The following table gives calculated change in volume per atom and distance to the site's neighbours for 15 point defects in crystals that contain germanium. The calculations used PBEsol and were carried out in VASP 6.6.1.

```json
[
  {"crystal": "GeSn2Te2Se", "crystal structure": "P3m1", "defect": "P-doped, cell of 24 atoms", "change in volume (%)": -2.88, "mean distance to neighbours (Å)": 2.8013},
  {"crystal": "Si9Ge5", "crystal structure": "Imm2", "defect": "11.1% P", "change in volume (%)": -1.00, "mean distance to neighbours (Å)": 2.3325},
  {"crystal": "Si5Ge6Sn", "crystal structure": "Pmm2", "defect": "P-doped, cell of 24 atoms", "change in volume (%)": -0.91, "mean distance to neighbours (Å)": 2.4481},
  {"crystal": "LiAlGe", "crystal structure": "half-Heusler", "defect": "P-doped, cell of 48 atoms", "change in volume (%)": -0.85, "mean distance to neighbours (Å)": 2.5712},
  {"crystal": "GeO2", "crystal structure": "P4_2/mnm", "defect": "B-doped, cell of 24 atoms", "change in volume (%)": 0.12, "mean distance to neighbours (Å)": 1.9826},
  {"crystal": "Si9Ge", "crystal structure": "I-4", "defect": "Al-doped, cell of 40 atoms", "change in volume (%)": 0.37, "mean distance to neighbours (Å)": 2.4313},
  {"crystal": "Sr6SiGeO2", "crystal structure": "Imm2", "defect": "12.5% N", "change in volume (%)": 0.48, "mean distance to neighbours (Å)": 2.5033},
  {"crystal": "Si5Ge4C", "crystal structure": "I-4m2", "defect": "20% Ga", "change in volume (%)": 1.11, "mean distance to neighbours (Å)": 2.4598},
  {"crystal": "Be2SiGeP4", "crystal structure": "I-4", "defect": "Sn-doped, cell of 32 atoms", "change in volume (%)": 2.20, "mean distance to neighbours (Å)": 2.4664},
  {"crystal": "Si2GeC", "crystal structure": "Pmn2_1", "defect": "25% Al", "change in volume (%)": 2.30, "mean distance to neighbours (Å)": 2.0212},
  {"crystal": "PdPtSiGe", "crystal structure": "Pmn2_1", "defect": "12.5% Bi", "change in volume (%)": 3.34, "mean distance to neighbours (Å)": 2.8135},
  {"crystal": "Si5Ge2C3", "crystal structure": "I-4m2", "defect": "10% In", "change in volume (%)": 3.36, "mean distance to neighbours (Å)": 2.2271},
  {"crystal": "W2Si3Ge", "crystal structure": "Amm2", "defect": "25% Bi", "change in volume (%)": 3.47, "mean distance to neighbours (Å)": 2.7582},
  {"crystal": "SiGe2", "crystal structure": "P3m1", "defect": "12.5% In", "change in volume (%)": 3.71, "mean distance to neighbours (Å)": 2.5898},
  {"crystal": "SiGeSnN4", "crystal structure": "Pm", "defect": "In-doped, cell of 28 atoms", "change in volume (%)": 6.47, "mean distance to neighbours (Å)": 2.1028}
]
```

Of the crystals listed, PdPtSiGe with 12.5% Bi has the largest distance to the site's neighbours (2.8135 Å) and B-doped GeO2 has the smallest distance to the site's neighbours (1.9826 Å). In this table, change in volume per atom and distance to the site's neighbours show no clear relation to each other.